## Distance to the site's neighbours and change in volume per atom across point defects in crystals that contain selenium

For 11 point defects in crystals that contain selenium I calculated the distance to the site's neighbours and change in volume per atom with PBE, using the unnamed code, and collected the results below.

| crystal | crystal structure | defect | mean distance to neighbours (Å) | change in volume (%) |
|---|---|---|---|---|
| KSbSe2 | P2/c | Te-doped, cell of 32 atoms | 2.8228 | 1.32 |
| Cd5Se2S3 | Cm | 16.7% Bi | 2.8610 | 1.80 |
| MnSe | rock salt | Ni-doped, cell of 28 atoms | 2.6015 | -1.63 |
| HfSeS | R3m | P-doped, cell of 24 atoms | 2.5971 | -1.21 |
| MgZnSe2 | P3m1 | 25% Ga | 2.6073 | 0.95 |
| Pb5Se3S2 | C2/m | 16.7% Cl | 3.1890 | 0.58 |
| MnZn4Se5 | R3m | In-doped, cell of 30 atoms | 2.7251 | 2.38 |
| InCuSe2 | I-42d | Sn-doped, cell of 32 atoms | 2.7590 | 0.78 |
| Zn2CdSe3 | P3m1 | Cu-doped, cell of 36 atoms | 2.4149 | -2.06 |
| Zn2SeS | P3m1 | 11.1% I, +1% biaxial strain in the (0001) plane | 2.7994 | 1.19 |
| Tl3AsSe3 | R3m | Ti-doped, cell of 28 atoms | 2.4755 | -2.89 |

The largest distance to the site's neighbours belongs to Pb5Se3S2 with 16.7% Cl (3.1890 Å), the smallest to Cu-doped Zn2CdSe3 (2.4149 Å). Distance to the site's neighbours and change in volume per atom tend to move together here. The crystals with a larger distance to the site's neighbours mostly show a larger change in volume per atom. Compare Pb5Se3S2 with 16.7% Cl and In-doped MnZn4Se5: Pb5Se3S2 with 16.7% Cl has a distance to the site's neighbours of 3.1890 Å and In-doped MnZn4Se5 one of 2.7251 Å, so Pb5Se3S2 with 16.7% Cl has the larger distance to the site's neighbours. Its change in volume per atom is smaller, though: 0.58 % for Pb5Se3S2 with 16.7% Cl, 2.38 % for In-doped MnZn4Se5. For the 4 crystals that contain sulfur, the distance to the site's neighbours averages 2.8616 Å. The others average 2.6294 Å.